Point defects in crystals that contain zinc: distance to the site's neighbours and substitution energy

Calculations with PBE, performed in the unnamed plane-wave code, provide the distance to the site's neighbours and substitution energy of the 16 point defects in crystals that contain zinc tabulated below.

```json
[
  {"crystal": "MgZn2O3", "crystal structure": "Cmc2_1", "defect": "Al-doped, cell of 24 atoms", "mean distance to neighbours (Å)": 1.820, "substitution energy (eV)": -2.4},
  {"crystal": "ZnSiCS", "crystal structure": "R3m", "defect": "As-doped, cell of 28 atoms", "mean distance to neighbours (Å)": 2.291, "substitution energy (eV)": -1.4},
  {"crystal": "MgZn3Cd2O6", "crystal structure": "Cm", "defect": "Sn-doped, cell of 36 atoms", "mean distance to neighbours (Å)": 2.115, "substitution energy (eV)": -0.2},
  {"crystal": "ZnO", "crystal structure": "wurtzite", "defect": "F-doped, cell of 36 atoms", "mean distance to neighbours (Å)": 2.214, "substitution energy (eV)": -0.1},
  {"crystal": "ZnGeN2", "crystal structure": "P3m1", "defect": "Fe-doped, cell of 36 atoms", "mean distance to neighbours (Å)": 2.000, "substitution energy (eV)": 0.7},
  {"crystal": "MnZn2Te3", "crystal structure": "Imm2", "defect": "I-doped, cell of 36 atoms", "mean distance to neighbours (Å)": 2.904, "substitution energy (eV)": 0.7},
  {"crystal": "Zn2SeS", "crystal structure": "P-4m2", "defect": "Te-doped, cell of 32 atoms", "mean distance to neighbours (Å)": 2.617, "substitution energy (eV)": 0.9},
  {"crystal": "Mg4ZnO5", "crystal structure": "R-3m", "defect": "F-doped, cell of 40 atoms", "mean distance to neighbours (Å)": 2.270, "substitution energy (eV)": 1.1},
  {"crystal": "MgZnSeS", "crystal structure": "P3m1", "defect": "Cl-doped, cell of 48 atoms", "mean distance to neighbours (Å)": 2.658, "substitution energy (eV)": 1.1},
  {"crystal": "MgZn2S3", "crystal structure": "R3m", "defect": "In-doped, cell of 48 atoms", "mean distance to neighbours (Å)": 2.614, "substitution energy (eV)": 1.7},
  {"crystal": "ZnSnAs2", "crystal structure": "P-4m2", "defect": "Bi-doped, cell of 32 atoms", "mean distance to neighbours (Å)": 2.858, "substitution energy (eV)": 1.8},
  {"crystal": "Mg2Zn3SnSe3S3", "crystal structure": "P31m", "defect": "Sb-doped, cell of 36 atoms", "mean distance to neighbours (Å)": 2.696, "substitution energy (eV)": 2.1},
  {"crystal": "Zn5CdO6", "crystal structure": "P3m1", "defect": "Ni-doped, cell of 36 atoms", "mean distance to neighbours (Å)": 1.953, "substitution energy (eV)": 2.2},
  {"crystal": "ZnS", "crystal structure": "R3m", "defect": "P-doped, cell of 40 atoms", "mean distance to neighbours (Å)": 2.339, "substitution energy (eV)": 2.3},
  {"crystal": "ZnSiN2", "crystal structure": "P3m1", "defect": "Ge-doped, cell of 36 atoms", "mean distance to neighbours (Å)": 2.251, "substitution energy (eV)": 3.8},
  {"crystal": "Mg2Zn5O7", "crystal structure": "R3m", "defect": "Ag-doped, cell of 42 atoms", "mean distance to neighbours (Å)": 2.235, "substitution energy (eV)": 3.8}
]
```

The distance to the site's neighbours and the substitution energy do not appear to be related in any systematic way for these crystals. The distance to the site's neighbours ranges from 1.820 Å for Al-doped MgZn2O3 to 2.904 Å for I-doped MnZn2Te3. With a distance to the site's neighbours of 2.270 Å, F-doped Mg4ZnO5 is nearly matched by Ag-doped Mg2Zn5O7 (2.235 Å) in this respect, yet the substitution energy differs markedly, being 1.1 eV for F-doped Mg4ZnO5 and 3.8 eV for Ag-doped Mg2Zn5O7.